Here we have 9 crystals that contain arsenic. Their band gaps were computed with revPBE, using Quantum ESPRESSO. The structures used here had already been relaxed with PBEsol. Unlike the other columns, the mean atomic mass needs no calculation, since the formula fixes it.

\begin{tabular}{lrr}
\hline
crystal & band gap (eV) & mean atomic mass (u) \\
\hline
GaInSbAs (R3m) & 0.000 & 95.31 \\
SrAu2As2 (P4/nmm) & 0.000 & 126.28 \\
Al2AsP (R3m) & 1.428 & 39.96 \\
Al2GaAs2P (P3m1) & 1.381 & 50.75 \\
Ga2AsP (R3m) & 1.109 & 61.34 \\
HfCrAs4 (Cm) & 0.000 & 88.36 \\
InAs (zinc blende) & 0.000 & 94.87 \\
AlInSbAs (Pmm2) & 0.284 & 84.62 \\
In2AsP (R3m) & 0.179 & 83.88 \\
\hline
\end{tabular}

Look at Al2AsP 1.428 eV, Ga2AsP 1.109 eV, In2AsP 0.179 eV: a single element moves down its group, and the band gap goes down every time. If you compare crystals two at a time, the one with the higher mean atomic mass mostly has the smaller band gap. Look at AlInSbAs and In2AsP to see that the rule is not strict: AlInSbAs has a higher mean atomic mass (84.62 u against 83.88 u), but a larger band gap (0.284 eV against 0.179 eV). The 4 crystals that contain phosphorus have a mean band gap of 1.024 eV, and the others one of 0.057 eV.

Not every crystal in this list is known to be makeable, and some exist only on paper. Calculations of this kind cannot settle that.